Crystals that contain nickel: calculated densities of states near the Fermi level

For 8 crystals that contain nickel we collect here the densities of states near the Fermi level, obtained from calculations with WC in FLEUR. These calculations start from structures previously relaxed with PBEsol. The mean atomic mass is not a result of the calculations. It follows directly from the chemical formula.

| crystal | mean atomic mass (u) | DOS within 0.2 eV of the Fermi level (states/eV per atom) |
|---|---|---|
| AlNi2PtIr4 (R-3m) | 139 | 1.31 |
| Co2NiPt (C2/m) | 93 | 1.05 |
| CoNiSn2 (P4/mmm) | 89 | 0.67 |
| Mn2NiPdSb2 (R3m) | 86 | 0.26 |
| Fe3CoNiPt (P4mm) | 80 | 0.97 |
| Al3NiRhIr (P3m1) | 72 | 0.53 |
| ZnNi (P4/mmm) | 62 | 0.29 |
| Ni3RuSi2Ge2 (Pm) | 60 | 0.25 |

- Crystals with a higher density of states near the Fermi level mostly show a higher mean atomic mass too, even if a few do not follow this pattern.
- A counterexample is provided by Al3NiRhIr and Mn2NiPdSb2. With a density of states near the Fermi level of 0.53 states/eV per atom, Al3NiRhIr lies above Mn2NiPdSb2 at 0.26 states/eV per atom, but its mean atomic mass, at 72 u, is lower than the 86 u found for Mn2NiPdSb2.
- For the 3 crystals that contain platinum, the density of states near the Fermi level averages 1.11 states/eV per atom. The other crystals in the table average 0.40 states/eV per atom.

Whether every crystal listed here can be made is not something these calculations can answer, and some are known only on paper.